**Computed net spin moment per atom and formation energy for crystals of space group C2/m that contain fluorine**

We calculated the net spin moment per atom and formation energy of 10 crystals of space group C2/m that contain fluorine. The method was PBE+U, and the runs were done in VASP. Whether all of these crystals can be made is a separate question. Calculations like these do not answer it. Some of the crystals exist only on paper.

```
crystal      net moment per atom (μB)  formation energy (eV/atom)
Ba2Ca2MnF10                     0.000                       -3.90
LiZr2CoF11                      0.200                       -3.66
NaZr2CoF11                      0.200                       -3.65
KZr2CoF11                       0.200                       -3.64
Hf2FeAgF11                      0.267                       -3.49
Zr2FeAgF11                      0.267                       -3.44
K2MnF5                          0.500                       -2.98
Na5Cr2F13                       0.200                       -2.85
Na2Li3NiF8                      0.214                       -2.77
Na2Mn2O3F2                      0.889                       -2.14
```

The net spin moment per atom and the formation energy tend to move together. A larger net spin moment per atom usually comes with a higher formation energy. There can be exceptions. Hf2FeAgF11 and Na5Cr2F13 break the pattern. The net spin moment per atom of Hf2FeAgF11 is larger: 0.267 μB against 0.200 μB. But its formation energy is lower: -3.49 eV/atom against -2.85 eV/atom. Na2Mn2O3F2 has the largest net spin moment per atom here, 0.889 μB. Ba2Ca2MnF10 has the smallest, 0.000 μB. Take the 3 crystals that contain manganese as one group. Their net spin moment per atom averages 0.463 μB. Everything else averages 0.221 μB.